For 13 crystals of three elements, the bulk modulus and longitudinal speed of sound were calculated with PET-OMat-S using UPET, and the results are given below.

| crystal | bulk modulus (GPa) | longitudinal speed of sound (km/s) |
|---|---|---|
| Co5Ni4Ag (P3m1) | 178.82 | 5.51 |
| CrNi10W (Cm) | 207.39 | 5.54 |
| Ti2Nb3N5 (I4/mmm) | 281.03 | 7.93 |
| In3As2N (I-4m2) | 62.16 | 4.16 |
| Zn3TeS2 (I-4m2) | 56.79 | 4.46 |
| ZnCdTe2 (P3m1) | 37.36 | 3.30 |
| Nb3VB4 (Pm) | 260.41 | 8.58 |
| Ti3SiC4 (P-43m) | 162.63 | 7.88 |
| Hf2VO6 (P-3m1) | 245.45 | 6.66 |
| Hf2SiC3 (Cm) | 186.15 | 5.81 |
| HfTaC2 (P-4m2) | 187.32 | 5.02 |
| TaCrN2 (P-6m2) | 265.89 | 6.67 |
| TiAl3Co (P3m1) | 109.14 | 6.76 |

As a tendency, the bulk modulus increases with the longitudinal speed of sound, so crystals with a higher longitudinal speed of sound mostly show a higher bulk modulus. Compared with CrNi10W, Ti3SiC4 has a higher longitudinal speed of sound (7.88 km/s against 5.54 km/s) but a lower bulk modulus (162.63 GPa against 207.39 GPa), which runs against the trend. The comparison of TiAl3Co and HfTaC2 gives one more exception. For TiAl3Co, the longitudinal speed of sound is 6.76 km/s and the bulk modulus is 109.14 GPa, while for HfTaC2 they are 5.02 km/s and 187.32 GPa, so here the higher longitudinal speed of sound comes with a bulk modulus that is lower. The longitudinal speed of sound is almost equal for Hf2VO6 and TiAl3Co, at 6.66 km/s and 6.76 km/s, while the bulk modulus differs clearly, at 245.45 GPa and 109.14 GPa. The bulk modulus of Ti2Nb3N5, 281.03 GPa, is the highest value in the table, and that of ZnCdTe2, 37.36 GPa, is the lowest.